### Mean nearest-neighbour distance, product of resistivity and mean free path and Drude plasma energy across elemental crystals, computed values

This report covers 8 elemental crystals. Their mean nearest-neighbour distance, product of resistivity and mean free path and Drude plasma energy were obtained from optB86b-vdW calculations carried out with VASP.

| crystal | structure | mean nearest-neighbour distance (Å) | resistivity × mean free path (×10⁻¹⁶ Ω m²) | Drude plasma energy (eV) |
|---|---|---|---|---|
| Rh | fcc | 2.6887 | 3.221 | 10.092 |
| Ir | fcc | 2.7297 | 3.747 | 10.444 |
| Li | fcc | 3.0761 | 9.481 | 6.618 |
| Hf | fcc | 3.1391 | 5.987 | 6.520 |
| Zr | fcc | 3.1743 | 5.736 | 6.786 |
| Pb | fcc | 3.5223 | 8.218 | 9.235 |
| Ba | bcc | 4.2324 | 22.436 | 3.074 |
| Ba | fcc | 4.3587 | 20.208 | 2.913 |

A larger product of resistivity and mean free path is usually found in the crystals with a larger mean nearest-neighbour distance, although not in every case. The tendency does not hold for Zr and Li. The mean nearest-neighbour distance of Zr is larger, 3.1743 Å compared with 3.0761 Å, but its product of resistivity and mean free path, 5.736 ×10⁻¹⁶ Ω m², is smaller than that of Li, 9.481 ×10⁻¹⁶ Ω m². Ba (fcc) has the largest mean nearest-neighbour distance in the table, at 4.3587 Å, and Rh has the smallest mean nearest-neighbour distance, at 2.6887 Å.